Formation energy and volume per atom of crystals that contain silver

We start with a table of 13 crystals that contain silver. Its columns show the formation energy and volume per atom, each calculated with VASP at the PBEsol level.

| crystal | formation energy (eV/atom) | volume per atom (Å³) |
|---|---|---|
| GaAg3O3 (R32) | −0.44 | 14.4 |
| MgAg2 (Cmcm) | −0.19 | 17.2 |
| AgAu2Sn2 (I4_1/amd) | −0.03 | 21.7 |
| ZnAgSbO4 (I-4) | −1.00 | 16.1 |
| Ag3AuS2 (Ibam) | 0.08 | 20.7 |
| GaIn2Ag12Sn (I4/mmm) | −0.04 | 17.5 |
| Al12CuAgIr2 (P3m1) | −0.27 | 16.1 |
| NiCu2Ag (P2_1/m) | 0.14 | 12.5 |
| AlAgSeS (Cc) | −0.66 | 22.3 |
| CaMgInAgSe4 (I-4) | −0.90 | 28.6 |
| Ag5BiS4Cl2 (Amm2) | −0.16 | 22.4 |
| Li2AgF6 (Cmmm) | −1.75 | 11.2 |
| Ag3BiO3 (R3c) | −0.45 | 16.2 |

The largest volume per atom in this table is that of CaMgInAgSe4, 28.6 Å³, while the smallest is that of Li2AgF6, 11.2 Å³. In this table, the formation energy and the volume per atom show no clear relation to each other. Among the crystals in the table, 3 contain sulfur. Their mean volume per atom is 21.8 Å³, whereas the mean for the others is 17.1 Å³.